All values in the table come from MACE-MPA-0 calculations in MACE, and they cover the maximum shift of a host atom, defect formation energy and outward shift of the neighbours of 15 nitrogen vacancies in crystals that contain nitrogen.

```
crystal     crystal structure                                                                                defect  max. shift of a host atom (Å)  defect formation energy (eV)  mean outward shift of neighbours (Å)
Si3GeSn2N8                 Pm                                             N vacancy (site 7 of 8), cell of 27 atoms                          0.772                           0.7                                  0.77
La3InN                  Pm-3m                                                           N vacancy, cell of 39 atoms                          0.126                           3.5                                  0.13
Zr2CN                  P4/mmm                                                           N vacancy, cell of 31 atoms                          0.089                           3.6                                  0.09
HfTiCN                  I-4m2                                   N vacancy (next to 4 Hf and 2 Ti), cell of 31 atoms                          0.078                           4.0                                  0.06
Hf2Ti2CN3                R-3m                                   N vacancy (next to 3 Hf and 3 Ti), cell of 31 atoms                          0.069                           3.3                                  0.04
Zr2Hf2TiN5               C2/m                             N vacancy (next to 2 Hf, 1 Ti and 3 Zr), cell of 29 atoms                          0.075                           3.1                                  0.04
Zr2AlN               P6_3/mmc                                                           N vacancy, cell of 31 atoms                          0.054                           4.1                                  0.02
Zr2Hf2N3                  R3m  N vacancy (next to 6 Zr), −0.8% biaxial strain in the (0001) plane, cell of 27 atoms                          0.049                           3.4                                  0.02
GaAlN2                   R-3m                                                           N vacancy, cell of 27 atoms                          0.705                           3.3                                  0.00
CdSiN2                    R3m                                             N vacancy (4-fold site), cell of 27 atoms                          0.239                          -0.5                                  0.00
Al3InN4                  P3m1                                             N vacancy (site 2 of 4), cell of 31 atoms                          0.299                           3.8                                 -0.01
In3AsPN                  P3m1                                                           N vacancy, cell of 23 atoms                          0.625                          -0.1                                 -0.02
Ga2PN                    P3m1                                                           N vacancy, cell of 35 atoms                          0.560                           1.5                                 -0.05
Al2Ga2InN5                R3m                                             N vacancy (site 3 of 5), cell of 29 atoms                          0.067                           3.5                                 -0.06
AlGa5In2N8                 Pm                                             N vacancy (site 8 of 8), cell of 31 atoms                          0.288                           3.6                                 -0.08
```

I can't see any clear relation between the outward shift of the neighbours and the maximum shift of a host atom in this table. The N vacancy in Si3GeSn2N8 has the largest outward shift of the neighbours in the table, at 0.77 Å, and the N vacancy in AlGa5In2N8 the smallest, at -0.08 Å.